Calculations with PBE in ABINIT supplied the formation energy and minimum direct gap shown here for 9 crystals of three elements. The mean atomic mass is not a calculated result. It follows directly from the formula.

```
crystal           mean atomic mass (u)  formation energy (eV/atom)  minimum direct gap (eV)
Ti2N2O (Cmc2_1)                   27.9                      -1.853                      2.2
Ge2SnN4 (P2_1/m)                  45.7                       0.135                      0.9
Cd3Te2S (I-4m2)                  104.1                      -0.495                      0.5
HfSiO4 (F-43m)                    45.1                      -3.035                      4.8
ScGaO3 (R3c)                      32.5                      -2.615                      3.7
Li6MoO6 (R-3)                     18.0                      -2.002                      2.6
CdPb3Se4 (R-3m)                  131.2                      -0.548                      0.5
LiNbO3 (R3c)                      29.6                      -2.565                      3.6
MgSiN2 (Pna2_1)                   20.1                      -1.177                      4.4
```

Start with the extremes. Ge2SnN4 has the highest formation energy in the table, at 0.135 eV/atom. HfSiO4 has the lowest, at -3.035 eV/atom. Now compare minimum direct gap and formation energy. Crystals with a larger minimum direct gap mostly have a lower formation energy. This is a tendency, not a strict rule. Here is a case that breaks the rule. MgSiN2 has a minimum direct gap of 4.4 eV, Li6MoO6 one of 2.6 eV. So the minimum direct gap is larger for MgSiN2. Its formation energy is -1.177 eV/atom, though, and that is higher than -2.002 eV/atom for Li6MoO6.